**Fermi velocity, mean nearest-neighbour distance and formation energy calculated for crystals with the rock-salt structure**

For 10 crystals with the rock-salt structure, the Fermi velocity, mean nearest-neighbour distance and formation energy were obtained from SCAN calculations in VASP 6.6.1 and are collected in the following table. The values of the mean atomic mass follow from the formula of each crystal and are not computed quantities.

```
crystal	mean Fermi velocity (×10⁵ m/s)	mean nearest-neighbour distance (Å)	formation energy (eV/atom)	mean atomic mass (u)
TiSi	3.71	2.538	-0.450	37.98
TiGe	3.86	2.566	-0.566	60.25
ZrSi	4.68	2.695	-0.731	59.65
AlP	6.40	2.516	-0.387	28.98
NbP	7.25	2.537	-0.612	61.94
TiN	7.38	2.118	-1.994	30.94
InSe	8.49	2.929	-0.493	96.90
InTe	10.04	3.108	-0.329	121.21
ZrN	10.52	2.292	-2.004	52.62
HfN	11.31	2.247	-1.964	96.25
```

- A higher formation energy is generally accompanied by a larger mean nearest-neighbour distance, although the trend is not strict.
- A deviation is observed for AlP compared with ZrSi. Its formation energy is higher (-0.387 eV/atom against -0.731 eV/atom), but its mean nearest-neighbour distance (2.516 Å) is smaller than that of ZrSi (2.695 Å).
- Down the group, the mean nearest-neighbour distance varies without a consistent direction: TiN 2.118 Å, ZrN 2.292 Å, HfN 2.247 Å.